# The lattice parameter b, lattice parameter c, volume per atom and formation energy of crystals of space group Pmc2_1 that contain nitrogen compared

The table below lists the lattice parameter b, lattice parameter c, volume per atom and formation energy of 6 crystals of space group Pmc2_1 that contain nitrogen, all calculated with SevenNet-l3i5 in SevenNet.

| crystal | b (Å) | c (Å) | volume per atom (Å³) | formation energy (eV/atom) |
|---|---|---|---|---|
| WMoN2 | 5.048 | 5.751 | 10.36 | -0.34 |
| GaAlN2 | 5.484 | 5.138 | 11.17 | -0.98 |
| ScGaN2 | 5.899 | 5.302 | 13.19 | -1.05 |
| GaInN2 | 5.907 | 5.521 | 13.78 | -0.20 |
| YGaN2 | 6.197 | 5.394 | 14.88 | -0.92 |
| AlGaPN | 6.083 | 5.718 | 15.21 | -0.54 |

Of all the crystals in the table, YGaN2 has the largest lattice parameter b, 6.197 Å, and WMoN2 the smallest, 5.048 Å. As a rule, though not without exceptions, a larger volume per atom goes together with a larger lattice parameter b in this table. A case that runs against it is AlGaPN, whose volume per atom of 15.21 Å³ exceeds the 14.88 Å³ of YGaN2, while its lattice parameter b of 6.083 Å is smaller than the value for YGaN2, 6.197 Å.